### A table of gap between filled and empty levels and maximum atomic spin moment for point defects in crystals that contain oxygen

This table gathers calculated values of gap between filled and empty levels and maximum atomic spin moment for 11 point defects in crystals that contain oxygen. The calculations used N12 and were run in VASP. The crystal structures were relaxed beforehand with r2SCAN.

```
crystal    crystal structure                        defect  gap between filled and empty levels (eV)  max. spin moment of an atom (μB)
Sr3Ti2O7              I4/mmm    In-doped, cell of 48 atoms                                      0.00                              0.10
BaTiO3                   R3m    Na-doped, cell of 45 atoms                                      0.00                              0.04
YTaO4                   P2/c    Ca-doped, cell of 24 atoms                                      0.00                              0.07
Ba2CuO2F                R-3m  Ba vacancy, cell of 41 atoms                                      0.00                              0.19
SrCaTi2O6              I-42m  Ti vacancy, cell of 39 atoms                                      0.00                              0.41
YGaO3                   Pnma    Cd-doped, cell of 40 atoms                                      0.03                              0.18
GeO2                  P3_121    Zn-doped, cell of 27 atoms                                      0.25                              0.45
Bi2O3                   P31c    Ge-doped, cell of 40 atoms                                      0.26                              0.27
ZnO                 wurtzite    Pt-doped, cell of 36 atoms                                      0.45                              1.15
TaInO4                  P2/c                       6.25% P                                      0.47                              0.30
BiFeO3                   R3c    Ga-doped, cell of 40 atoms                                      0.68                              3.61
```

As a general tendency, the gap between filled and empty levels is larger in crystals whose maximum atomic spin moment is larger. Compare the Ti vacancy in SrCaTi2O6 and Cd-doped YGaO3: the maximum atomic spin moment is larger for the Ti vacancy in SrCaTi2O6 (0.41 μB against 0.18 μB), while the gap between filled and empty levels of the Ti vacancy in SrCaTi2O6 is smaller (0.00 eV against 0.03 eV). For the 3 crystals that contain titanium, the gap between filled and empty levels averages 0.00 eV. The other crystals average 0.27 eV.